### Effective electron mass, density and formation energy for a set of crystals of three elements

We calculate the effective electron mass, density and formation energy of 15 crystals of three elements with r2SCAN, using VASP, and collect the values in the table below.

| crystal | structure | electron mass (mₑ) | density (g/cm³) | formation energy (eV/atom) |
|---|---|---|---|---|
| TaNO | C2/m | 1.19 | 8.6 | -2.16 |
| ScAgS2 | P3m1 | 0.92 | 4.3 | -1.43 |
| BiSbO3 | R-3 | 0.72 | 7.9 | -1.29 |
| SiCO4 | F-43m | 0.66 | 2.2 | -1.81 |
| Li3YBr6 | Fm-3m | 0.47 | 3.1 | -1.76 |
| ThNiSn | half-Heusler | 0.32 | 9.6 | -0.75 |
| Sc5B2N7 | R3m | 0.30 | 3.3 | -1.17 |
| GaSbO4 | C2/m | 0.25 | 5.7 | -1.72 |
| Al4Sb3P | P-43m | 0.21 | 3.9 | -0.33 |
| In2Se2S | Imm2 | 0.17 | 4.8 | -0.69 |
| Ga2InN3 | R3 | 0.12 | 6.4 | -0.44 |
| Ga3AlAs4 | Cm | 0.09 | 4.9 | -0.49 |
| NaGeI3 | cubic perovskite | 0.07 | 4.0 | -0.75 |
| MgGeSb2 | I-42d | 0.07 | 4.5 | -0.13 |
| Ga4SbAs3 | Pmm2 | 0.04 | 5.4 | -0.38 |

ThNiSn has the highest density in the table, 9.6 g/cm³, and SiCO4 has the lowest, 2.2 g/cm³. The table shows no clear relation between the density and the formation energy.